We report calculated density, Young's modulus and Debye temperature for 11 crystals that contain iron. Calculations used MACE-MPA-0 in MACE.

```
crystal,structure,density (g/cm³),Young's modulus (GPa),elastic Debye temperature (K)
NaLiFe4O6,P-3m1,4.529,122,481.42
NbAlFe2,Heusler,7.394,324,585.85
Fe2SiGe,P2_1,7.524,254,538.11
ZnGaFe6,P2/m,7.839,162,402.37
Fe9CoPd2,P4/mmm,8.524,185,410.59
Nb2MnFe,P4/mmm,8.542,189,394.18
FeNi2Mo,Pmmm,9.088,225,443.50
MnFeNi5Pt,Immm,10.380,253,446.02
Fe3Ni2Pt,Cmmm,10.763,198,381.18
Fe3W,Fm-3m,11.747,206,369.63
Fe7NiPt8,Cmmm,14.890,224,330.07
```

The highest density is found for Fe7NiPt8, the lowest density for NaLiFe4O6. Crystals with a higher density tend to have a lower Debye temperature. Compared with ZnGaFe6, MnFeNi5Pt has a higher density (10.380 g/cm³ against 7.839 g/cm³), while its Debye temperature is higher (446.02 K against 402.37 K).